For 17 crystals that contain molybdenum, the volumes per atom were computed at the PBE level with VASP 6.6.1. The results are collected in the table. The column of mean atomic masses is taken from the formulas and does not stem from the calculations. Slightly too low densities are usually obtained with PBE, since its volumes are slightly larger than measured.

| crystal | volume per atom (Å³) | mean atomic mass (u) |
|---|---|---|
| CsMoPb4 (P6/mmm) | 32.1 | 176 |
| Ir2Mo3 (Pm-3m) | 20.2 | 134 |
| Pr3Mo (P4/mmm) | 28.8 | 130 |
| MoTe5 (P-62m) | 32.9 | 122 |
| MoTe2 (CdI2 type) | 27.9 | 117 |
| VMoTe4 (P-6m2) | 27.9 | 110 |
| Mo2Te (F-43m) | 20.2 | 106 |
| SrMo2 (R3m) | 23.6 | 93 |
| WMo3Ge8 (Cmmm) | 15.4 | 88 |
| Cu5Mo (P-3m1) | 12.9 | 69 |
| Sc4Mo (Im-3m) | 25.8 | 55 |
| MoSi2 (P1) | 14.5 | 51 |
| VMo3S8 (P-3m1) | 20.0 | 50 |
| Mo2C3 (Pm-3m) | 12.4 | 46 |
| MoC2 (P6/mmm) | 11.5 | 40 |
| LiMg6Mo (R-3m) | 24.0 | 31 |
| MoH3 (Pm-3n) | 5.9 | 25 |

Where the volume per atom is larger, the mean atomic mass is, as a rule, higher too. This tendency is not followed by LiMg6Mo and Cu5Mo. Although LiMg6Mo has the larger volume per atom (24.0 Å³ against 12.9 Å³), its mean atomic mass is lower (31 u against 69 u).

A further exception is given by VMoTe4 and Ir2Mo3. The volume per atom of VMoTe4 (27.9 Å³) is larger than that of Ir2Mo3 (20.2 Å³), yet the mean atomic mass of VMoTe4 (110 u) is lower than that of Ir2Mo3 (134 u). Among the crystals listed, MoTe5 has the largest volume per atom, at 32.9 Å³, and MoH3 the smallest, at 5.9 Å³. The mean atomic mass is 134 u for Ir2Mo3 and 50 u for VMo3S8, a clear difference, even though the volume per atom is almost the same (20.2 Å³ and 20.0 Å³). The mean volume per atom amounts to 27.2 Å³ among the 4 crystals that contain tellurium and to 19.0 Å³ among the rest.